For this exercise we take 13 crystals that contain potassium and tabulate their elastic constant C44 and shear modulus, values that were calculated with PET-OMat-S using UPET 0.3.1.

```
crystal	C44 (GPa)	shear modulus (GPa)
K3Bi2SbO9 (P4/mmm)	55	72
KGdMo2O6 (P4/mmm)	52	51
K2FeAgH6 (P4/mmm)	23	26
KGdRu2S6 (P4/mmm)	20	23
KMnIrAs2 (I-4m2)	18	20
KTiAsCl2 (P-6m2)	17	9
K3SF (Pm-3m)	10	15
K2CoAgF6 (Fm-3m)	9	14
K4ZnSeC (R3m)	8	9
KScFe2O4 (P4/mmm)	5	32
K3NaHg8 (P3m1)	5	6
K4BeSb2 (R-3m)	2	4
RbK3Na4Se4 (P-43m)	1	3
```

The shear modulus is highest for K3Bi2SbO9, at 72 GPa, and lowest for RbK3Na4Se4, at 3 GPa. Broadly speaking, the crystals with a higher elastic constant C44 are also those with a higher shear modulus, though the link is a tendency rather than a rule. A case that runs against it is KTiAsCl2, whose elastic constant C44 of 17 GPa exceeds the 5 GPa of KScFe2O4, while its shear modulus of 9 GPa is lower than the value for KScFe2O4, 32 GPa. Among the crystals, 3 contain oxygen. Their mean shear modulus is 52 GPa, against 13 GPa for the others.

These results say nothing about whether each crystal can be made in practice, and a few of them exist so far only on paper.